Calculated minimum direct gap, density and mean nearest-neighbour distance of crystals that contain gallium

Listed below are the minimum direct gap, density and mean nearest-neighbour distance of 10 crystals that contain gallium. All values were calculated at the LDA level, with CP2K used throughout.

| crystal | structure | minimum direct gap (eV) | density (g/cm³) | mean nearest-neighbour distance (Å) |
|---|---|---|---|---|
| Al2GaInN4 | Pmm2 | 1.9 | 5.29 | 1.92 |
| Al2GaP3 | Imm2 | 1.8 | 3.01 | 2.35 |
| GaS | R3m | 1.5 | 4.11 | 2.31 |
| Sc3GaN4 | P-6m2 | 1.4 | 4.38 | 2.08 |
| Ga6AsP5 | P-4m2 | 1.4 | 4.46 | 2.35 |
| Zn2GaCuS4 | I-42m | 1.3 | 4.45 | 2.27 |
| AlGa2BP4 | R3m | 0.9 | 3.54 | 2.19 |
| Al3GaSb2AsP | Pm | 0.8 | 4.25 | 2.45 |
| Ga8Te2Se3S3 | P3m1 | 0.5 | 4.99 | 2.43 |
| GaB5P3N3 | Amm2 | 0.4 | 2.85 | 1.61 |

The minimum direct gap and the density appear to be unrelated within this set. Among the crystals listed, the minimum direct gap is largest for Al2GaInN4, at 1.9 eV, and smallest for GaB5P3N3, at 0.4 eV. It should be kept in mind that the synthesis of all these crystals is not demonstrated by such calculations, and some are known only on paper.